Crystals of space group I-4m2: bulk modulus, Young's modulus, mean nearest-neighbour distance and Poisson's ratio

The table below lists the bulk modulus, Young's modulus, mean nearest-neighbour distance and Poisson's ratio of 14 crystals of space group I-4m2, all calculated with PET-OMat-S in UPET 0.3.1.

\begin{tabular}{lrrrr}
\hline
crystal & bulk modulus (GPa) & Young's modulus (GPa) & mean nearest-neighbour distance (Å) & Poisson's ratio \\
\hline
Hf2SiSnO8 & 197.02 & 84.00 & 1.85 & 0.4289 \\
Ni2AuPd & 170.60 & 91.41 & 2.66 & 0.4107 \\
ZrHfO4 & 179.20 & 139.84 & 2.07 & 0.3694 \\
NiCu2Ag & 141.56 & 118.60 & 2.63 & 0.3604 \\
Ni2PdPt & 194.47 & 177.43 & 2.63 & 0.3479 \\
SrAlGa3 & 50.26 & 46.79 & 2.77 & 0.3448 \\
MnCoSb & 120.90 & 114.31 & 2.52 & 0.3424 \\
ErSbO4 & 141.06 & 133.51 & 2.03 & 0.3422 \\
TiAl2Ag & 100.61 & 100.48 & 2.79 & 0.3335 \\
CoNiPt2 & 186.00 & 206.03 & 2.64 & 0.3154 \\
Al2CuPSe2 & 69.57 & 86.35 & 2.40 & 0.2931 \\
AlIn2Sb3 & 39.80 & 51.96 & 2.79 & 0.2824 \\
Ga3In5Sb8 & 38.14 & 50.38 & 2.76 & 0.2798 \\
Al2TlP3 & 68.80 & 94.78 & 2.43 & 0.2704 \\
\hline
\end{tabular}

The bulk modulus ranges from 38.14 GPa for Ga3In5Sb8 up to 197.02 GPa for Hf2SiSnO8. There is a general tendency for the bulk modulus to be higher when the Poisson's ratio is higher, but it is a tendency, not a strict rule.

For SrAlGa3 and CoNiPt2, the Poisson's ratio is 0.3448 and 0.3154, and the bulk modulus is 50.26 GPa and 186.00 GPa. Here the crystal with the higher Poisson's ratio has the lower bulk modulus, against the tendency. The 5 crystals that contain aluminium have a mean bulk modulus of 65.81 GPa, and the rest have a mean of 152.11 GPa. SrAlGa3 and MnCoSb have nearly the same Poisson's ratio (0.3448 and 0.3424), but their bulk modulus differs clearly: 50.26 GPa against 120.90 GPa.